Volume per atom and density of crystals that contain arsenic

In this section I turn to 11 crystals that contain arsenic. Their volume per atom and density, as listed below, come from calculations with PBE+D3(BJ) that I carried out in VASP 6.6.1. The mean atomic mass is derived from the formula of each crystal and not from the calculations.

| crystal | volume per atom (Å³) | density (g/cm³) | mean atomic mass (u) |
|---|---|---|---|
| Si3As4 (I-43d) | 20.405 | 4.5 | 55 |
| GaAlAs2 (R3m) | 22.855 | 4.5 | 62 |
| NbAlAs2Cl2 (P2/m) | 20.091 | 4.7 | 57 |
| GaAs (Pa-3) | 21.008 | 5.7 | 72 |
| GePbAs2 (R3m) | 30.042 | 5.9 | 107 |
| InAs (Pa-3) | 25.903 | 6.1 | 95 |
| LaAs (rock salt) | 28.672 | 6.2 | 107 |
| SbAsTe2Se (Cm) | 27.527 | 6.4 | 106 |
| ZrPtAs2Cl2 (P2/m) | 21.285 | 6.6 | 85 |
| Bi2AsSe3 (P3m1) | 26.699 | 7.6 | 122 |
| Bi7AsTe4 (P3m1) | 32.155 | 8.8 | 171 |

I find that density and mean atomic mass tend to rise together: where the density is higher, the mean atomic mass is usually higher as well. A counterexample: ZrPtAs2Cl2 (density 6.6 g/cm³, mean atomic mass 85 u) and GePbAs2 (density 5.9 g/cm³, mean atomic mass 107 u). The density of ZrPtAs2Cl2 is higher, yet its mean atomic mass is lower. I attribute the lower density of GePbAs2 to the room its atoms take up alone: 30.042 Å³ per atom, against 21.285 Å³ in ZrPtAs2Cl2. This outweighs the greater mean atomic mass of GePbAs2.